The table lists 6 crystals of space group P2/c together with their band gaps, as calculated with PBE in VASP 6.6.1. The crystal structures were relaxed beforehand with PBEsol. We did not calculate the mean atomic mass. It is simply worked out from the formula.

| crystal | mean atomic mass (u) | band gap (eV) |
|---|---|---|
| ScNbO4 | 34 | 3.503 |
| YNbO4 | 41 | 3.383 |
| LaNbO4 | 49 | 3.376 |
| LuNbO4 | 55 | 3.338 |
| HfTiSi4 | 56 | 0.000 |
| Ti2SiGe3 | 57 | 0.000 |

As a rough rule here, the higher the mean atomic mass, the smaller the band gap. The series ScNbO4 3.503 eV, YNbO4 3.383 eV, LaNbO4 3.376 eV changes one element down a group, and the band gap goes down every time.